Calculated lattice parameter c, formation energy and volume per atom of crystals of space group R32 that contain fluorine

The table below gives lattice parameter c, formation energy and volume per atom for 9 crystals of space group R32 that contain fluorine, calculated with SevenNet-l3i5 using SevenNet.

| crystal | c (Å) | formation energy (eV/atom) | volume per atom (Å³) |
|---|---|---|---|
| KBe2BO3F2 | 19.5290 | −2.8713 | 12.43 |
| RbBe2BO3F2 | 20.5509 | −2.8689 | 13.18 |
| CsBe2BO3F2 | 21.9074 | −2.8668 | 14.16 |
| RbMg2BO3F2 | 22.9385 | −2.8087 | 18.07 |
| NaBe2BO3F2 | 17.5207 | −2.7982 | 11.01 |
| KMg2BO3F2 | 22.2119 | −2.7941 | 17.35 |
| RbZn2BO3F2 | 22.4563 | −2.2048 | 17.91 |
| RbCd2BO3F2 | 24.1096 | −1.9840 | 21.56 |
| RbHg2BO3F2 | 24.0727 | −1.5528 | 21.39 |

Of the crystals listed, RbCd2BO3F2 has the largest lattice parameter c (24.1096 Å) and NaBe2BO3F2 the smallest (17.5207 Å). Here the ranking by lattice parameter c matches the ranking by volume per atom exactly. Down one group of the periodic table, with everything else unchanged, the lattice parameter c rises step by step: NaBe2BO3F2 17.5207 Å, KBe2BO3F2 19.5290 Å, RbBe2BO3F2 20.5509 Å, CsBe2BO3F2 21.9074 Å.